### Mean nearest-neighbour distance, band gap and surface energy for a set of films with (110) faces

The table below lists mean nearest-neighbour distance, band gap and surface energy for 9 films with (110) faces. All values were calculated with HSE06 in the unnamed plane-wave code.

```
crystal        crystal structure    film  mean nearest-neighbour distance (Å)  band gap (eV)  surface energy (J/m²)
TiO2(110)                   Pbcn   7.0 Å                                1.813            4.6                   0.86
Ti3Pb2O8(110)               C2/m  16.0 Å                                1.947            3.5                   0.54
Mg2V2O7(110)                C2/m  15.1 Å                                1.755            4.4                   0.51
Mn2As2O7(110)               C2/m   5.2 Å                                1.754            3.7                   0.50
Cu2SiS3(110)              Cmc2_1   5.4 Å                                2.136            2.1                   0.38
Cd2SeS(110)                I-42d   8.4 Å                                2.521            2.4                   0.35
MgZnTe2(110)               I-42d   6.7 Å                                2.641            2.8                   0.33
ZnBeTe2(110)               I-42d   4.1 Å                                2.413            3.5                   0.27
CuBSe2(110)                I-42d   7.4 Å                                2.103            2.2                   0.25
```

Crystals with a higher surface energy tend to have a larger band gap as well. Compare Cu2SiS3(110) and ZnBeTe2(110): the surface energy is higher for Cu2SiS3(110) (0.38 J/m² against 0.27 J/m²), while the band gap of Cu2SiS3(110) is smaller (2.1 eV against 3.5 eV). The mean surface energy comes to 0.60 J/m² across the 4 crystals that contain oxygen, and to 0.32 J/m² across the others. The surface energy ranges from 0.25 J/m² for CuBSe2(110) to 0.86 J/m² for TiO2(110).